## Calculated band gap and surface energy of films with (100) faces that contain tellurium

Listed below are the band gap and surface energy of 10 films with (100) faces that contain tellurium, as calculated in VASP 6.6.1 with PBEsol.

```
crystal	crystal structure	film	band gap (eV)	surface energy (J/m²)
LaAlTe3(100)	I-4m2	8.8 Å	0.5	0.368
Cd2Hg3Te4Se(100)	Imm2	4.6 Å	1.5	0.179
Cd3Hg2Te5(100)	I-4m2	9.2 Å	0.9	0.225
MgCd4Te3Se2(100)	I-4m2	9.0 Å	1.4	0.310
In2Te5(100)	I4/m	12.0 Å	1.0	0.241
HfWTe8(100)	P422	13.0 Å	0.0	0.217
VCuTeO(100)	P4/nmm	3.6 Å	0.0	0.398
Zn5TeSeS3(100)	Imm2	5.9 Å	1.4	0.456
YAgTe2(100)	P-42_1m	17.3 Å	0.6	0.517
Nb2Te3(100)	C2/m	18.6 Å	0.0	0.155
```

Among these crystals, the surface energy is highest for YAgTe2(100) (0.517 J/m²) and lowest for Nb2Te3(100) (0.155 J/m²). Within this table, the band gap and the surface energy show no clear relation to each other.